## Numerical experiment: electron affinity, surface energy, band gap and ionisation energy of films that contain oxygen

For each of 16 films that contain oxygen, the electron affinity, surface energy, band gap and ionisation energy were calculated with r2SCAN in GPAW and entered in the table below.

```
crystal        crystal structure    film  electron affinity (eV)  surface energy (J/m²)  band gap (eV)  ionisation energy (eV)
GeO2(001)               P4_12_12   7.2 Å                    5.52                  1.723           2.82                     8.3
ZrO2(100)               P4_2/mnm   9.7 Å                    3.41                  1.303           4.46                     7.9
BiPO4(001)                  Cmcm  14.4 Å                    3.10                  0.375           4.38                     7.5
TaRhO4(110)               I4_1md   4.7 Å                    6.20                  1.339           1.26                     7.5
TaAlO4(001)                 P2/c   4.9 Å                    3.87                  1.527           3.19                     7.1
Al2O3(11-20)                 R3m  10.6 Å                    2.79                  1.649           4.18                     7.0
TiO2(001)                   Pnma   9.0 Å                    3.88                  0.857           3.01                     6.9
In2O3(0001)                 R-3c   9.7 Å                    4.62                  1.339           1.92                     6.5
KNO3(11-20)                  R3m   5.5 Å                    2.49                  0.226           3.92                     6.4
PbHBrO(100)                 Pnma   3.6 Å                    3.14                  0.327           3.06                     6.2
SrSO3(010)                P2_1/m  10.5 Å                    1.46                  0.652           4.50                     6.0
ZnO(10-10)              wurtzite   5.6 Å                    4.27                  1.010           1.67                     5.9
MgHf2O5(001)                Cmcm   5.2 Å                    1.84                  1.975           3.86                     5.7
Ba2YNbO6(110)              Fm-3m   6.0 Å                    2.46                  1.341           2.72                     5.2
Bi2O3(100)                P2_1/c  10.8 Å                    1.85                  0.485           2.82                     4.7
CsO(010)                    Immm  12.7 Å                    0.73                  0.206           1.64                     2.4
```

Sorting the table by electron affinity shows the ionisation energy increasing for the most part. ZnO(10-10) and Al2O3(11-20) do not fit the pattern. With 4.27 eV, ZnO(10-10) has a larger electron affinity than Al2O3(11-20) with 2.79 eV, yet the ionisation energy of ZnO(10-10) (5.9 eV) is lower than that of Al2O3(11-20) (7.0 eV). Of the crystals in the table, GeO2(001) has the highest ionisation energy, at 8.3 eV, and CsO(010) the lowest, at 2.4 eV.